GPAW 26.7.0 was used to calculate formation energy, lattice parameter c and Fermi velocity at the PBE level for 10 crystals of the CdI2 type, and the table reports the values obtained.

```
crystal  formation energy (eV/atom)   c (Å)  mean Fermi velocity (×10⁵ m/s)
MnFe2                        0.0723  2.4304                            2.80
Fe2Pt                       -0.0100  6.2060                            2.97
Co2Ru                        0.1734  6.2252                            3.14
NiRu2                        0.1380  6.3816                            3.58
CoGe2                        0.0416  5.6117                            3.77
V2Mn                        -0.1746  2.6040                            4.00
Pt2Ru                        0.0280  6.7769                            4.02
NaGe2                       -0.0308  5.1092                            4.96
Cu2Pt                       -0.1010  6.4053                            8.03
LiAg2                       -0.1275  6.8978                           10.95
```

A higher Fermi velocity is mostly accompanied by a lower formation energy. Compare Co2Ru (Fermi velocity 3.14 ×10⁵ m/s, formation energy 0.1734 eV/atom) with MnFe2 (Fermi velocity 2.80 ×10⁵ m/s, formation energy 0.0723 eV/atom). Here the crystal with the higher Fermi velocity has the higher formation energy.

Splitting the table into the 3 crystals that contain ruthenium and the remainder gives mean formation energies of 0.1131 eV/atom and -0.0471 eV/atom, respectively. Of all entries, Co2Ru has the highest formation energy, 0.1734 eV/atom, and V2Mn the lowest, -0.1746 eV/atom.